Crystals that contain silicon and their effective electron mass and band gap

This section treats 8 crystals that contain silicon. The table gives their effective electron mass and band gap, each computed with PBE in CP2K.

| crystal | electron mass (mₑ) | band gap (eV) |
|---|---|---|
| SiGe3Pb4C8 (I-4m2) | 0.17 | 1.07 |
| Si2As3PO14 (P1) | 0.49 | 2.23 |
| ZrSi2GeO8 (R3m) | 0.64 | 3.78 |
| Lu2SiGeO7 (Cm) | 0.44 | 4.18 |
| Zr2HfSiO8 (I-4) | 2.91 | 4.02 |
| Si2GeSnO8 (P2/m) | 0.27 | 1.98 |
| SiGe4SnN8 (C2/m) | 0.18 | 1.24 |
| ZrHf2Si4SnO16 (Immm) | 0.59 | 2.03 |

As a rule, though not without exception, the crystals with the larger band gap also show the larger effective electron mass. Lu2SiGeO7 and ZrSi2GeO8 depart from the trend. With a band gap of 4.18 eV, Lu2SiGeO7 exceeds ZrSi2GeO8 (3.78 eV), yet the effective electron mass of Lu2SiGeO7, 0.44 mₑ, is smaller than that of ZrSi2GeO8, 0.64 mₑ. For the effective electron mass, Zr2HfSiO8 marks the upper end of the table at 2.91 mₑ, and SiGe3Pb4C8 marks the lower end at 0.17 mₑ. For the 3 crystals that contain zirconium, the effective electron mass averages 1.38 mₑ. The remaining crystals average 0.31 mₑ.